Mean nearest-neighbour distance, density of states near the Fermi level and density of crystals that contain germanium

The following 7 crystals that contain germanium are listed with their mean nearest-neighbour distance, density of states near the Fermi level and density, as calculated in tblite with GFN1-xTB. The column of mean atomic mass follows directly from each formula.

```
crystal	structure	mean nearest-neighbour distance (Å)	DOS within 0.2 eV of the Fermi level (states/eV per atom)	mean atomic mass (u)	density (g/cm³)
Si3Ge3PbC	P3m1	2.28	0.113	65.17	5.01
TaSi3Ge2C2	Cm	2.10	0.224	54.31	6.39
Si3Ge3SnC	Pm	2.23	0.263	54.11	4.45
Si4Ge4SnC	Cm	2.27	0.085	53.36	4.29
SiGe5C2	P3m1	2.18	0.544	51.91	4.49
Si4Ge3C	P-43m	2.20	0.124	42.78	3.65
GeSnC8	R3m	1.64	0.390	28.74	5.70
```

In most cases, the higher the density of states near the Fermi level, the smaller the mean nearest-neighbour distance. Compare Si3Ge3PbC and Si4Ge4SnC: density of states near the Fermi level 0.113 states/eV per atom against 0.085 states/eV per atom, mean nearest-neighbour distance 2.28 Å against 2.27 Å. Here the higher density of states near the Fermi level comes with a mean nearest-neighbour distance that is larger.